Calculations with VASP 6.6.1 at the PBEsol level yielded the formation energy and Debye temperature reported below for 13 crystals of space group Cmmm.

| crystal | formation energy (eV/atom) | elastic Debye temperature (K) |
|---|---|---|
| TiTa | 0.06 | 256 |
| In3Ni2Au | -0.21 | 269 |
| In3Ni2Ag | -0.13 | 282 |
| AgMo3 | 0.23 | 291 |
| In3Ni2Cu | -0.17 | 304 |
| TiRu2 | -0.26 | 383 |
| VMo | -0.10 | 430 |
| IrWO4 | -1.45 | 435 |
| SrCaZr2O6 | -3.37 | 601 |
| Y3HfN4 | -1.95 | 604 |
| W3MoSi8 | -0.49 | 645 |
| WMoSi4 | -0.53 | 677 |
| ScAsO4 | -2.24 | 706 |

Among the crystals in the table, ScAsO4 has the highest Debye temperature (706 K), whereas TiTa has the lowest (256 K). The Debye temperature tends to decrease as the formation energy increases, so that crystals whose formation energy is higher mostly show a lower Debye temperature.

Not all pairs follow the trend. For VMo, the formation energy is higher than for In3Ni2Au (-0.10 eV/atom against -0.21 eV/atom), while the Debye temperature of VMo (430 K) is higher than that of In3Ni2Au (269 K). In the series In3Ni2Cu 304 K, In3Ni2Ag 282 K, In3Ni2Au 269 K, in which a single element is replaced by the next one down its group, the Debye temperature decreases at each step.